Crystals that contain arsenic: formation energy, mean nearest-neighbour distance and minimum direct gap

Below are formation energy, mean nearest-neighbour distance and minimum direct gap of 10 crystals that contain arsenic, calculated with optB88-vdW using SIESTA 5.4.2.

<table>
<tr><th>crystal</th><th>structure</th><th>formation energy (eV/atom)</th><th>mean nearest-neighbour distance (Å)</th><th>minimum direct gap (eV)</th></tr>
<tr><td>GaAs3N4</td><td>P3m1</td><td>0.33</td><td>2.004</td><td>0.69</td></tr>
<tr><td>GaBAsP</td><td>R3m</td><td>-0.14</td><td>2.128</td><td>1.09</td></tr>
<tr><td>Ga4As3P</td><td>Amm2</td><td>-0.36</td><td>2.457</td><td>0.24</td></tr>
<tr><td>B6AsP5</td><td>Cm</td><td>-0.39</td><td>1.993</td><td>1.39</td></tr>
<tr><td>AlGa3AsP3</td><td>Cm</td><td>-0.47</td><td>2.411</td><td>1.25</td></tr>
<tr><td>AlAs</td><td>zinc blende</td><td>-0.62</td><td>2.495</td><td>1.84</td></tr>
<tr><td>Al4As3P</td><td>Amm2</td><td>-0.65</td><td>2.452</td><td>1.61</td></tr>
<tr><td>Al6AsP5</td><td>Cm</td><td>-0.73</td><td>2.406</td><td>1.97</td></tr>
<tr><td>Sr3As2</td><td>Fdd2</td><td>-1.25</td><td>3.076</td><td>1.00</td></tr>
<tr><td>Sr3As2</td><td>R-3c</td><td>-1.31</td><td>3.074</td><td>0.99</td></tr>
</table>

The mean nearest-neighbour distance and the formation energy tend to move in opposite directions: larger mean nearest-neighbour distance, lower formation energy. Ga4As3P breaks the pattern relative to Al6AsP5, with a larger mean nearest-neighbour distance (2.457 Å vs 2.406 Å) but a higher formation energy (-0.36 eV/atom vs -0.73 eV/atom).